The minimum direct gap, lattice parameter a and shear modulus of 9 crystals with the rock-salt structure are given in the table below. None of these values is measured: each was calculated with r2SCAN in VASP 6.6.1.

| crystal | minimum direct gap (eV) | a (Å) | shear modulus (GPa) |
|---|---|---|---|
| BN | 6.5 | 3.49 | 328.03 |
| KCl | 5.8 | 6.29 | 10.47 |
| MgS | 4.7 | 5.19 | 58.34 |
| KI | 4.6 | 7.09 | 6.62 |
| NaI | 4.5 | 6.44 | 8.77 |
| CsI | 4.5 | 7.79 | 4.34 |
| SrO | 3.8 | 5.17 | 60.23 |
| TlCl | 2.7 | 6.43 | 6.77 |
| LaN | 0.2 | 5.30 | 71.73 |

The data suggest that the lattice parameter a tends to decrease as the shear modulus increases, even if not every crystal follows this. One exception concerns NaI and TlCl. The shear modulus is higher for NaI (8.77 GPa) than for TlCl (6.77 GPa), while the lattice parameter a of NaI, at 6.44 Å, is larger than that of TlCl, at 6.43 Å. The shear modulus is highest for BN, at 328.03 GPa, and lowest for CsI, at 4.34 GPa.